## Density and bulk modulus of crystals that contain magnesium, calculated values

Below are 7 crystals that contain magnesium with their density and bulk modulus. The values were calculated with PBEsol+SOC, using the unnamed plane-wave code.

| crystal | structure | density (g/cm³) | bulk modulus (GPa) |
|---|---|---|---|
| Mg3As2 | P-3m1 | 3.52 | 56.24 |
| Mg3Sb2 | P-3m1 | 4.08 | 44.81 |
| KMgBi | P4/nmm | 4.55 | 20.35 |
| CsMgBi | P4/nmm | 5.40 | 15.90 |
| LiMgBi | half-Heusler | 5.80 | 33.63 |
| Mg3Bi2 | P-3m1 | 5.88 | 37.43 |
| MgCuBi | half-Heusler | 7.71 | 61.63 |

I see no clear link between the bulk modulus and the density here. Down one group, with the rest of the formula fixed, the density rises at each step: Mg3As2 3.52 g/cm³, Mg3Sb2 4.08 g/cm³, Mg3Bi2 5.88 g/cm³.